## The change in volume per atom, density of states near the Fermi level and distance to the site's neighbours of zirconium-doped crystals

Calculations with r2SCAN in the unnamed plane-wave code supplied the change in volume per atom, density of states near the Fermi level and distance to the site's neighbours of the 12 zirconium-doped crystals shown in the table.

```
crystal	crystal structure	defect	change in volume (%)	DOS within 0.4 eV of the Fermi level (states/eV per atom)	mean distance to neighbours (Å)
YSc4N5	I4/mmm	Zr-doped, cell of 50 atoms	-1.149	0.072	2.2382
Hf4TiC2N3	R3m	Zr-doped, cell of 30 atoms	0.339	0.246	2.3266
PtSi	Pnma	Zr-doped, cell of 32 atoms	1.469	0.281	2.7666
HfNbCN	R3m	Zr-doped, cell of 28 atoms	1.069	0.286	2.2788
YGe3	Cmcm	Zr-doped, cell of 32 atoms	-1.685	0.295	2.9659
Ta3Nb2C5	R-3m	Zr-doped, cell of 40 atoms	0.678	0.315	2.2882
NiSi2	fluorite	Zr-doped, cell of 24 atoms	6.268	0.354	2.6302
CaAl2Ni3	P6/mmm	Zr-doped, cell of 36 atoms	-1.431	0.462	3.0788
Ti4Si3Ge	Fmmm	Zr-doped, cell of 32 atoms	1.619	0.555	2.8466
Ir	fcc	Zr-doped, cell of 27 atoms	1.349	0.859	2.7299
Ti	P6/mmm	Zr-doped, cell of 36 atoms	1.171	1.041	3.0142
Ti3In	P6_3/mmc	Zr-doped, cell of 24 atoms	1.405	1.117	2.9894
```

A higher density of states near the Fermi level tends to go with a larger distance to the site's neighbours, although not in every case. Take Zr-doped Ta3Nb2C5 and Zr-doped PtSi. The density of states near the Fermi level of Zr-doped Ta3Nb2C5 is higher, 0.315 states/eV per atom against 0.281 states/eV per atom, but its distance to the site's neighbours, 2.2882 Å, is smaller than that of Zr-doped PtSi, 2.7666 Å. Of all entries, the highest density of states near the Fermi level belongs to Zr-doped Ti3In (1.117 states/eV per atom) and the lowest density of states near the Fermi level to Zr-doped YSc4N5 (0.072 states/eV per atom). The mean density of states near the Fermi level is 0.201 states/eV per atom for the 3 crystals that contain nitrogen and 0.587 states/eV per atom for all other crystals in the table.